# Density of states near the Fermi level and Fermi velocity of crystals of three elements

Each row gives density of states near the Fermi level and Fermi velocity for one of 7 crystals of three elements. The numbers were calculated with r2SCAN, using VASP. Before these calculations, all structures had been relaxed with LDA.

```
crystal           DOS within 0.2 eV of the Fermi level (states/eV per atom)  mean Fermi velocity (×10⁵ m/s)
CdSiP2 (P3m1)                                                           0.3                             3.7
Al2SbP (Cm)                                                             0.3                             9.5
CdSiAs2 (P3m1)                                                          0.3                             3.8
MnSiSb2 (P3m1)                                                          0.4                             5.1
CdSiSb2 (P3m1)                                                          0.4                             4.1
NiSnSb2 (R3m)                                                           0.6                             6.1
Sc2HfFe (P4/mmm)                                                        0.9                             2.9
```

Al2SbP has the highest Fermi velocity here (9.5 ×10⁵ m/s). Sc2HfFe has the lowest (2.9 ×10⁵ m/s). We see no clear pattern between density of states near the Fermi level and Fermi velocity in this set. Among the entries, 4 contain antimony. Their Fermi velocity averages 6.2 ×10⁵ m/s, while the other crystals average 3.5 ×10⁵ m/s. One element moves down its group in CdSiP2 3.7 ×10⁵ m/s, CdSiAs2 3.8 ×10⁵ m/s, CdSiSb2 4.1 ×10⁵ m/s. Each step raises the Fermi velocity.